# Computed data for crystals of three elements: formation energy and density

All values in the table were calculated with AM05 in VASP and give the formation energy and density of 11 crystals of three elements.

```json
[
  {"crystal": "HgPbS2 (R-3m)", "formation energy (eV/atom)": -0.22, "density (g/cm³)": 8.526},
  {"crystal": "W3Si5Ge (Cm)", "formation energy (eV/atom)": -0.42, "density (g/cm³)": 10.431},
  {"crystal": "GaCuSn (I4mm)", "formation energy (eV/atom)": 0.07, "density (g/cm³)": 7.814},
  {"crystal": "Al2NiRu (P4/mmm)", "formation energy (eV/atom)": -0.68, "density (g/cm³)": 7.088},
  {"crystal": "Mg3Cu3As4 (P-43m)", "formation energy (eV/atom)": -0.12, "density (g/cm³)": 4.776},
  {"crystal": "Mo2GeC (P6_3/mmc)", "formation energy (eV/atom)": -0.17, "density (g/cm³)": 8.851},
  {"crystal": "ScPtSb (half-Heusler)", "formation energy (eV/atom)": -1.17, "density (g/cm³)": 9.576},
  {"crystal": "Zn5Se2S3 (I-4m2)", "formation energy (eV/atom)": -0.71, "density (g/cm³)": 4.680},
  {"crystal": "Fe3Co2Ni (P4/mmm)", "formation energy (eV/atom)": 0.02, "density (g/cm³)": 8.709},
  {"crystal": "SrCd2P2 (P-3m1)", "formation energy (eV/atom)": -0.59, "density (g/cm³)": 5.326},
  {"crystal": "Ta6RhIr (Pm-3)", "formation energy (eV/atom)": -0.40, "density (g/cm³)": 17.236}
]
```

Of all entries, GaCuSn has the highest formation energy and ScPtSb the lowest formation energy, with 0.07 eV/atom and -1.17 eV/atom. The density and the formation energy show no clear relation in this table.